# Calculated density, lattice parameter a, density of states near the Fermi level and formation energy for crystals of space group P4/mmm that contain molybdenum

The table below lists the density, lattice parameter a, density of states near the Fermi level and formation energy of 6 crystals of space group P4/mmm that contain molybdenum. All values were calculated with MS2 in VASP.

```
crystal   density (g/cm³)  a (Å)  DOS within 0.2 eV of the Fermi level (states/eV per atom)  formation energy (eV/atom)
ZrMoN2               8.11  3.139                                                       0.63                     -0.9819
TiRu2Mo              9.99  2.965                                                       0.69                     -0.2887
AlRu3Mo2            10.29  2.888                                                       0.87                     -0.1787
TaMo2               12.78  3.182                                                       0.47                     -0.1544
TaW2Mo              16.78  4.484                                                       0.36                     -0.0730
WMo2                13.32  3.149                                                       0.51                     -0.0101
```

Among these crystals, the formation energy is highest for WMo2 (-0.0101 eV/atom) and lowest for ZrMoN2 (-0.9819 eV/atom). On the whole, the density tends to be higher where the formation energy is higher. An exception is WMo2: its formation energy is higher than that of TaW2Mo (-0.0101 eV/atom against -0.0730 eV/atom), yet its density is lower (13.32 g/cm³ against 16.78 g/cm³).